Point defects in crystals that contain gallium: distance to the site's neighbours and maximum gap near the Fermi level

With r2SCAN in the unnamed code, we calculate the distance to the site's neighbours and maximum gap near the Fermi level of 12 point defects in crystals that contain gallium and list them below.

```
crystal      crystal structure                             defect  mean distance to neighbours (Å)  max. gap near the Fermi level (eV)
GaIn6P7                    R3m                           5.56% Ge                             2.41                               0.597
GaAlP2                     R3m         Ge-doped, cell of 28 atoms                             2.41                               0.876
GaIn2P3                   Imm2         Sn-doped, cell of 30 atoms                             2.59                               1.096
Al3GaSb2AsP                 Pm         Te-doped, cell of 32 atoms                             2.74                               1.128
InGaZnO4                   R3m         As-doped, cell of 28 atoms                             2.25                               1.520
GaAlAs2                 Pmn2_1         Si-doped, cell of 32 atoms                             2.41                               1.577
GaP                zinc blende         Be-doped, cell of 32 atoms                             2.20                               1.826
GaIn5S6                      –  Zn-doped, sheet, cell of 36 atoms                             2.40                               1.832
GaN                   wurtzite                           12.5% Si                             1.79                               2.383
GaBiTeO6                  P312         Zn-doped, cell of 54 atoms                             2.06                               2.776
Ga2O3                     Ia-3          F-doped, cell of 40 atoms                             2.17                               2.933
Al5GaN6                   P3m1          O-doped, cell of 48 atoms                             1.95                               3.458
```

On the whole, the crystals with the larger distance to the site's neighbours have the smaller maximum gap near the Fermi level. The tendency fails for Te-doped Al3GaSb2AsP against GaIn6P7 with 5.56% Ge: the distance to the site's neighbours of Te-doped Al3GaSb2AsP is larger (2.74 Å versus 2.41 Å), and still its maximum gap near the Fermi level is larger (1.128 eV versus 0.597 eV). The distance to the site's neighbours hardly separates GaIn6P7 with 5.56% Ge (2.41 Å) from Zn-doped GaIn5S6 (2.40 Å), but the maximum gap near the Fermi level does, with 0.597 eV against 1.832 eV.